Work function and maximum atomic spin moment of films with (100) faces

For 7 films with (100) faces, the table gives work function and maximum atomic spin moment as calculated with PBEsol in Quantum ESPRESSO.

| crystal | crystal structure | film | work function (eV) | max. spin moment of an atom (μB) |
|---|---|---|---|---|
| NbCrO4(100) | I-4m2 | 5.8 Å | 4.4 | 2.172 |
| CaMnZn2(100) | P4/nmm | 8.1 Å | 3.0 | 0.011 |
| Fe3Ni2(100) | C2/m | 17.0 Å | 4.7 | 2.639 |
| FeCoPt(100) | Imm2 | 6.6 Å | 4.6 | 2.983 |
| Co2PtIr(100) | I-4m2 | 3.7 Å | 5.2 | 2.033 |
| Ti3Nb3S2O10(100) | – | 10 Å, S at the surface | 5.3 | 0.452 |
| FeBiI(100) | Pmn2_1 | 9.3 Å | 4.2 | 2.284 |

In this table, work function and maximum atomic spin moment show no clear relation.